## How crystals that contain carbon differ in minimum optical phonon frequency, mean nearest-neighbour distance and density

The table below lists the minimum optical phonon frequency, mean nearest-neighbour distance and density of 10 crystals that contain carbon, all calculated with SevenNet-0 in SevenNet.

```
crystal   structure  min. optical phonon at Γ (cm⁻¹)  mean nearest-neighbour distance (Å)  density (g/cm³)
Sn15C          Amm2                               11                                2.713              5.5
Ge15C          Amm2                               46                                2.365              5.3
Zr2HfCN2       I4mm                              104                                2.292              9.0
HfNbCN       P4/mmm                               91                                2.250             10.6
TaNbC2         C2/m                               70                                2.232             10.9
HfMoCN        I-4m2                               69                                2.154             11.0
GeSnCO         P3m1                               29                                2.124              5.7
TaSi7C8         R3m                               60                                1.901              4.5
CaHgC2O6        R-3                               80                                1.519              4.7
SiCO4            P2                               90                                1.451              2.9
```

As for minimum optical phonon frequency and mean nearest-neighbour distance, the table gives no sign that one tracks the other. Zr2HfCN2 tops the list for minimum optical phonon frequency with 104 cm⁻¹, while Sn15C comes last with 11 cm⁻¹.

Among the 3 crystals that contain nitrogen, the mean minimum optical phonon frequency is 88 cm⁻¹. For all the others it is 55 cm⁻¹. Take HfNbCN and SiCO4. Their minimum optical phonon frequencies almost coincide at 91 cm⁻¹ and 90 cm⁻¹, but their mean nearest-neighbour distances, 2.250 Å and 1.451 Å, are clearly apart.